This page collects the density of states near the Fermi level and Fermi velocity of 9 crystals of space group Cmmm, as calculated with r2SCAN in Quantum ESPRESSO 7.5. For the structures, we used geometries relaxed with PBE. The mean atomic mass is not a calculated result. It follows directly from the chemical formula.

```
crystal	DOS within 0.2 eV of the Fermi level (states/eV per atom)	mean atomic mass (u)	mean Fermi velocity (×10⁵ m/s)
TiMo	1.1	71.9	4.5
TiW	1.3	115.9	4.1
VSi	0.6	39.5	4.9
TaV	1.6	115.9	4.1
TiSi	0.5	38.0	4.7
TaW	0.8	182.4	6.3
TiTa	1.7	114.4	3.6
Ti3Mn	1.4	49.6	2.3
ZrSi	0.4	59.7	4.7
```

On the whole, crystals with a higher Fermi velocity have a lower density of states near the Fermi level, though the trend is not strict. One exception is TaW against ZrSi: TaW has the higher Fermi velocity (6.3 ×10⁵ m/s against 4.7 ×10⁵ m/s), yet its density of states near the Fermi level is higher, at 0.8 states/eV per atom compared with 0.4 states/eV per atom.